**Crystals that contain oxygen and their band gap, volume per atom, birefringence and effective hole mass**

This page gathers band gap, volume per atom, birefringence and effective hole mass for 13 crystals that contain oxygen. None of these numbers are measured. They come from PBEsol calculations run in VASP.

```
crystal    structure  band gap (eV)  volume per atom (Å³)  birefringence, extraordinary less ordinary index  hole mass (mₑ)
TiSnO3          P4mm           0.88                12.929                                           -0.0263           0.458
Sr2AlSbO6      Fm-3m           2.18                11.750                                            0.0000           0.909
BaSrHf2O6      Fm-3m           3.59                14.050                                            0.0000           1.176
ThSiO4      I4_1/amd           5.03                13.375                                            0.0583           1.242
LiAlO2      I4_1/amd           5.98                 7.818                                            0.0114           1.333
NaScO2      I4_1/amd           3.47                11.245                                            0.0129           1.375
Hf3SnO8        I-42m           3.65                11.001                                           -0.0973           1.447
SiGeO4      I4_1/amd           2.14                 9.285                                            0.0059           1.472
Zr2HfTiO8      I-42m           3.40                10.829                                           -0.1480           1.572
ZrSiO4        P4/nbm           3.45                 9.682                                           -0.0765           1.878
Mg4TiSiO8      F-43m           4.65                 9.977                                            0.0000           2.143
LuNbSi2O8      I-4m2           2.84                10.731                                            0.0870           2.332
ScNbSi2O8      I-4m2           2.97                10.376                                            0.0636           2.485
```

We do not see any clear link between birefringence and effective hole mass for these crystals. The mean birefringence is -0.0818 for the 3 crystals that contain hafnium and 0.0136 for all others.